This file covers 10 films with (10-11) faces. Their work function, mean nearest-neighbour distance and surface energy are results of calculations with r2SCAN in VASP, not measured values.

| crystal | crystal structure | film | work function (eV) | mean nearest-neighbour distance (Å) | surface energy (J/m²) |
|---|---|---|---|---|---|
| B6P(10-11) | R-3m | 9.5 Å | 5.906 | 1.75 | 3.51 |
| B(10-11) | R-3m | 8.0 Å | 4.799 | 1.69 | 2.44 |
| CdIr4(10-11) | R-3m | 7.1 Å | 4.827 | 2.64 | 2.24 |
| Hf2SeN2(10-11) | P-3m1 | 5.6 Å | 3.231 | 2.15 | 2.14 |
| Y2C(10-11) | R-3m | 9.1 Å | 2.881 | 2.40 | 1.26 |
| MoB2(10-11) | P6/mmm | 6.1 Å | 4.732 | 1.90 | 1.12 |
| AlAg4(10-11) | R-3m | 5.0 Å | 4.313 | 2.70 | 0.97 |
| Ag(10-11) | R-3m | 12.3 Å | 4.372 | 2.87 | 0.94 |
| LaAu2(10-11) | P6/mmm | 8.1 Å | 3.254 | 2.87 | 0.79 |
| Al(10-11) | R-3m | 5.8 Å | 4.278 | 2.58 | 0.76 |

As a tendency, the mean nearest-neighbour distance is smaller for crystals whose surface energy is higher. One case that departs from this is CdIr4(10-11), whose surface energy of 2.24 J/m² exceeds the 1.12 J/m² of MoB2(10-11), while its mean nearest-neighbour distance of 2.64 Å is larger than the 1.90 Å of MoB2(10-11). A further exception concerns AlAg4(10-11) and Al(10-11). AlAg4(10-11) has the higher surface energy (0.97 J/m² against 0.76 J/m²), yet its mean nearest-neighbour distance is larger (2.70 Å against 2.58 Å). The 3 crystals that contain boron have a mean surface energy of 2.36 J/m², compared with 1.30 J/m² for the others. Within the table, the surface energy is highest for B6P(10-11), at 3.51 J/m², and lowest for Al(10-11), at 0.76 J/m².